Table of band gaps for crystals that contain calcium

The table below lists the band gaps of 8 crystals that contain calcium, as I calculated them with PBEsol+D3(BJ) in VASP. I had relaxed the crystal structures with r2SCAN before these calculations. The column with the mean atomic mass is taken from the formula, not from the calculations.

| crystal | structure | mean atomic mass (u) | band gap (eV) |
|---|---|---|---|
| Ca2Pb | Pnma | 95.79 | 0.000 |
| Ca3Ag3SbAs2 | P-62m | 79.49 | 0.000 |
| Ca2In | Pnma | 64.99 | 0.000 |
| BaCaSn2O6 | P4/mmm | 51.08 | 1.236 |
| Ca2Cu | Pnma | 47.90 | 0.000 |
| CaMg2ZnCd2O6 | Cm | 39.57 | 1.232 |
| CaZn3O4 | Amm2 | 37.53 | 1.156 |
| CaMgCdO3 | C2/m | 37.46 | 1.662 |

I split the table into the 4 crystals that contain oxygen and the others. The mean band gap is 1.321 eV for the first group and 0.000 eV for the second. Where the mean atomic mass is higher, the band gap tends to be smaller. I note BaCaSn2O6 and CaZn3O4 as one departure from the rule. The mean atomic mass of BaCaSn2O6 (51.08 u) is higher than that of CaZn3O4 (37.53 u), and still its band gap, 1.236 eV, is larger than 1.156 eV.

As usual for PBEsol+D3(BJ), the calculated band gaps are likely smaller than measured ones.